### Calculated density of states near the Fermi level, Drude plasma energy and product of resistivity and mean free path for crystals of two elements

VASP calculations at the r2SCAN level gave the density of states near the Fermi level, Drude plasma energy and product of resistivity and mean free path of the 7 crystals of two elements listed here. All calculations use structures relaxed earlier with PBE. Mean atomic mass comes from the formula, not from the calculations.

| crystal | structure | mean atomic mass (u) | DOS within 0.2 eV of the Fermi level (states/eV per atom) | Drude plasma energy (eV) | resistivity × mean free path (×10⁻¹⁶ Ω m²) |
|---|---|---|---|---|---|
| ZrN | rock salt | 52.6 | 0.3 | 8.9 | 6.7 |
| BeNi | CsCl type | 33.9 | 0.5 | 6.5 | 6.9 |
| GaNi | CsCl type | 64.2 | 0.4 | 7.2 | 7.4 |
| TiH2 | fluorite | 16.6 | 0.6 | 2.9 | 11.1 |
| WSi | WC type | 106.0 | 0.3 | 3.8 | 18.9 |
| WC | WC type | 97.9 | 0.1 | 3.1 | 29.1 |
| ZrC | rock salt | 51.6 | 0.1 | 3.2 | 32.3 |

The product of resistivity and mean free path tends to be smaller where the Drude plasma energy is higher. Compare ZrC and TiH2: the Drude plasma energy is 3.2 eV against 2.9 eV, the product of resistivity and mean free path 32.3 ×10⁻¹⁶ Ω m² against 11.1 ×10⁻¹⁶ Ω m², so ZrC combines a higher Drude plasma energy with a product of resistivity and mean free path that is larger. The Drude plasma energy is highest for ZrN (8.9 eV) and lowest for TiH2 (2.9 eV).